### Calculated minimum direct gaps of crystals of two elements

The table lists 17 crystals of two elements with their minimum direct gaps, calculated with rev-vdW-DF2 in Quantum ESPRESSO. The mean atomic mass is not a calculated result. It follows from the formula.

<table>
<tr><th>crystal</th><th>structure</th><th>minimum direct gap (eV)</th><th>mean atomic mass (u)</th></tr>
<tr><td>CdS</td><td>NiAs type</td><td>0.53</td><td>72</td></tr>
<tr><td>SiP</td><td>R-3m</td><td>1.92</td><td>30</td></tr>
<tr><td>HfSe2</td><td>R-3m</td><td>1.44</td><td>112</td></tr>
<tr><td>AuBr</td><td>P4_2/ncm</td><td>1.39</td><td>138</td></tr>
<tr><td>SnO</td><td>Pmn2_1</td><td>2.08</td><td>67</td></tr>
<tr><td>SnO</td><td>Pbcm</td><td>1.87</td><td>67</td></tr>
<tr><td>InCl3</td><td>P2_1/c</td><td>2.83</td><td>55</td></tr>
<tr><td>GeO</td><td>Pmn2_1</td><td>1.93</td><td>44</td></tr>
<tr><td>SnS2</td><td>Ibam</td><td>1.75</td><td>61</td></tr>
<tr><td>MoO3</td><td>P2_1/c</td><td>1.57</td><td>36</td></tr>
<tr><td>Ge2O3</td><td>Cmcm</td><td>2.45</td><td>39</td></tr>
<tr><td>WSe2</td><td>R3m</td><td>1.61</td><td>114</td></tr>
<tr><td>PbSe</td><td>rock salt</td><td>0.35</td><td>143</td></tr>
<tr><td>NaF</td><td>rock salt</td><td>6.11</td><td>21</td></tr>
<tr><td>HgO</td><td>Pnma</td><td>1.44</td><td>108</td></tr>
<tr><td>MoCl6</td><td>Im-3m</td><td>1.42</td><td>44</td></tr>
<tr><td>As2O3</td><td>Fd-3m</td><td>4.11</td><td>40</td></tr>
</table>

Crystals with a larger minimum direct gap mostly have a lower mean atomic mass. SnO (Pmn2_1) and MoO3 run against this. SnO (Pmn2_1) has the larger minimum direct gap (2.08 eV against 1.57 eV), but its mean atomic mass, 67 u, is higher than the 36 u of MoO3.